This entry covers 10 crystals of space group Pmmn that contain tin. Their density and lattice parameter a were calculated with PET-OMat-S, using UPET 0.3.1. Unlike the other columns, the mean atomic mass follows directly from the formula.

<table>
<tr><th>crystal</th><th>density (g/cm³)</th><th>mean atomic mass (u)</th><th>a (Å)</th></tr>
<tr><td>SnPbTeS</td><td>6.717</td><td>121</td><td>4.367</td></tr>
<tr><td>Cu2SnBi</td><td>8.770</td><td>114</td><td>4.148</td></tr>
<tr><td>Cu2AuSn</td><td>11.315</td><td>111</td><td>4.410</td></tr>
<tr><td>Cu3Sn</td><td>8.875</td><td>77</td><td>4.298</td></tr>
<tr><td>Cu2AgSn</td><td>9.092</td><td>88</td><td>4.449</td></tr>
<tr><td>Pd3Sn</td><td>11.070</td><td>109</td><td>4.672</td></tr>
<tr><td>CuAg2Sn</td><td>9.230</td><td>99</td><td>4.671</td></tr>
<tr><td>Ti3Sn</td><td>6.027</td><td>66</td><td>4.796</td></tr>
<tr><td>Ag3Sn</td><td>9.435</td><td>111</td><td>4.895</td></tr>
<tr><td>Ni3Sn</td><td>9.478</td><td>74</td><td>4.272</td></tr>
</table>

The largest lattice parameter a here is 4.895 Å, for Ag3Sn. The smallest is 4.148 Å, for Cu2SnBi. No clear link between lattice parameter a and mean atomic mass appears here.